I ran r2SCAN calculations in VASP for 16 point defects in crystals that contain oxygen, and the table below gives the maximum atomic spin moment and change in volume per atom that came out of them.

```
crystal,crystal structure,defect,max. spin moment of an atom (μB),change in volume (%)
ZnCdO2,Cm,25% Cu,0.64,-4.8
Y2TaNbO8,C2,"Zr-doped, cell of 24 atoms",0.72,-2.5
WO3,P6/mmm,11.1% Pt,0.54,-0.1
HfWO5,Cc,"Ta-doped, cell of 28 atoms",0.58,0.0
Mg2ZnO3,P-6m2,8.33% Cu,0.66,0.0
LaTaN2O,Fmmm,6.25% C,0.28,0.5
Y2O3,P-3m1,11.1% N,0.56,1.1
Na2CO3,C2/m,25% B,0.31,1.1
In2O3,R-3c,"Hg-doped, cell of 30 atoms",0.14,1.2
Sc2GaInO6,R3,"Cd-doped, cell of 40 atoms",0.12,2.4
Zn2CdO3,P6_3mc,"P-doped, cell of 36 atoms",0.33,2.4
Ta2O5,Cmmm,"Y-doped, cell of 28 atoms",0.30,2.5
MgSiO3,C2/c,"Au-doped, cell of 40 atoms",0.58,4.4
YTiAl2O6,R3,12.5% Pb,0.82,5.0
NiO,rock salt,"Br-doped, cell of 32 atoms",1.69,5.5
HfGeO4,I4_1/a,"P-doped, cell of 24 atoms",0.30,5.6
```

No crystal in the table has a change in volume per atom above that of P-doped HfGeO4, which is 5.6 %, or below that of ZnCdO2 with 25% Cu, which is −4.8 %. As far as this table goes, the maximum atomic spin moment shows no clear dependence on the change in volume per atom. Averaged over the 3 crystals that contain zinc, the change in volume per atom is −0.8 %, compared with 2.1 % for the rest.